For 8 point defects in crystals that contain aluminium, the maximum shift of a host atom, outward shift of the neighbours and density of states near the Fermi level were calculated with PBEsol using VASP 6.6.1, and the results are given below.

| crystal | crystal structure | defect | max. shift of a host atom (Å) | mean outward shift of neighbours (Å) | DOS within 0.4 eV of the Fermi level (states/eV per atom) |
|---|---|---|---|---|---|
| AlGa2BSb4 | R3m | Ga vacancy (site 2 of 2), cell of 31 atoms | 0.4 | -0.32 | 0.22 |
| Al8Si3C3 | C2/m | Si vacancy (8-fold site), cell of 27 atoms | 0.5 | -0.23 | 0.25 |
| La3Al11 | Immm | Al vacancy (10-fold site), cell of 27 atoms | 0.2 | -0.06 | 0.37 |
| Al4Cu | Immm | Al vacancy (next to 11 Al and 1 Cu), cell of 34 atoms | 0.1 | -0.06 | 0.39 |
| Zr2HfAlC4 | Pmmm | Al-on-Hf antisite, cell of 32 atoms | 0.0 | -0.01 | 0.41 |
| Be2AlGaIr4 | R-3m | Be vacancy, cell of 31 atoms | 0.0 | 0.00 | 0.45 |
| AlIn2P3 | P-3m1 | In vacancy, cell of 23 atoms | 0.1 | 0.04 | 0.52 |
| Nb3Al | Pm-3n | Nb vacancy, cell of 31 atoms | 0.1 | 0.02 | 1.13 |

A higher density of states near the Fermi level is, as a rule, accompanied by a larger outward shift of the neighbours. The tendency does not hold for the Nb vacancy in Nb3Al and the In vacancy in AlIn2P3. Although the density of states near the Fermi level of the Nb vacancy in Nb3Al, 1.13 states/eV per atom, is higher than that of the In vacancy in AlIn2P3, 0.52 states/eV per atom, its outward shift of the neighbours of 0.02 Å is smaller than the 0.04 Å of the In vacancy in AlIn2P3. At 0.04 Å, the outward shift of the neighbours of the In vacancy in AlIn2P3 is the largest in the table. The smallest is that of the Ga vacancy in AlGa2BSb4, at -0.32 Å.